**Computed density and volume per atom for crystals of four elements**

This table gives calculated density and volume per atom for 7 crystals of four elements. The calculations used PET-OMAD-S+D3(BJ) and were run in UPET 0.3.1.

| crystal | density (g/cm³) | volume per atom (Å³) |
|---|---|---|
| GaIn3As3P (R3m) | 5.48 | 25.39 |
| YBi2SbS6 (Cm) | 5.78 | 23.59 |
| Al4In2As3P3 (Cm) | 4.02 | 22.55 |
| AlGaInP3 (P1) | 3.96 | 21.29 |
| Y8Te3SO8 (P4/mmm) | 6.02 | 17.30 |
| Y2ScGaN4 (R3m) | 6.05 | 11.95 |
| Li2NbBiO6 (R3) | 6.08 | 11.24 |

The largest volume per atom belongs to GaIn3As3P (25.39 Å³), the smallest to Li2NbBiO6 (11.24 Å³). There is a general tendency for the density to be lower when the volume per atom is larger.

Against this tendency, the density of GaIn3As3P is higher than that of AlGaInP3, 5.48 g/cm³ as opposed to 3.96 g/cm³, even though GaIn3As3P has the larger volume per atom of the two (25.39 Å³ as opposed to 21.29 Å³). Because density is mean atomic mass divided by volume per atom, a larger volume can be outweighed by heavier atoms. This is the case for GaIn3As3P, whose atoms average 83.74 u against 50.74 u for AlGaInP3, making it the denser crystal. Separating the 3 crystals that contain indium from the rest gives mean volume per atom values of 23.08 Å³ and 16.02 Å³ respectively.